For 11 crystals with the rock-salt structure we computed the minimum direct gaps with GLLB-SC in GPAW 26.7.0, and the results are collected in the table. We did not relax the structures with the same method. They had been relaxed with PBE before these calculations. The mean atomic mass in the table is not a result of the calculations but follows directly from the formula.

```
crystal  minimum direct gap (eV)  mean atomic mass (u)
PbTe                         1.6                 167.4
AgI                          2.8                 117.4
ZnO                          3.1                  40.7
AgCl                         4.2                  71.7
SrTe                         4.2                 107.6
MgSe                         4.5                  51.6
CaSe                         5.0                  59.5
LiH                          6.4                   4.0
AlN                          7.6                  20.5
RbF                         11.4                  52.2
NaF                         12.0                  21.0
```

The mean atomic mass and the minimum direct gap broadly run against each other here. Where the mean atomic mass is higher, the minimum direct gap is mostly smaller. Compare CaSe with ZnO. Although CaSe has a higher mean atomic mass (59.5 u versus 40.7 u), its minimum direct gap is larger (5.0 eV versus 3.1 eV). For MgSe the mean atomic mass is 51.6 u, for RbF it is 52.2 u, almost the same. Their minimum direct gap, on the other hand, is 4.5 eV and 11.4 eV. The largest minimum direct gap belongs to NaF (12.0 eV), the smallest minimum direct gap to PbTe (1.6 eV).